The table below holds the density and minimum direct gap of 7 crystals of space group R3, obtained from SCAN calculations performed in GPAW.

```
crystal	density (g/cm³)	minimum direct gap (eV)
Ru4SiGe3	9.8	0.3
ZnCdSn2O6	7.0	2.0
MgCdSn2O6	6.5	2.6
CsKPbH6O6	4.4	2.8
CsKSnH6O6	3.7	4.4
CsKGeH6O6	3.5	4.7
CsKHfH6O6	4.3	5.6
```

With 5.6 eV, CsKHfH6O6 shows the largest minimum direct gap. Ru4SiGe3 shows the smallest, with 0.3 eV. A higher density mostly goes with a smaller minimum direct gap. CsKHfH6O6 departs from this trend: its density of 4.3 g/cm³ exceeds the 3.7 g/cm³ of CsKSnH6O6, yet its minimum direct gap of 5.6 eV is larger than the 4.4 eV of CsKSnH6O6. The minimum direct gap drops steadily as one element descends its group: CsKGeH6O6 4.7 eV, CsKSnH6O6 4.4 eV, CsKPbH6O6 2.8 eV.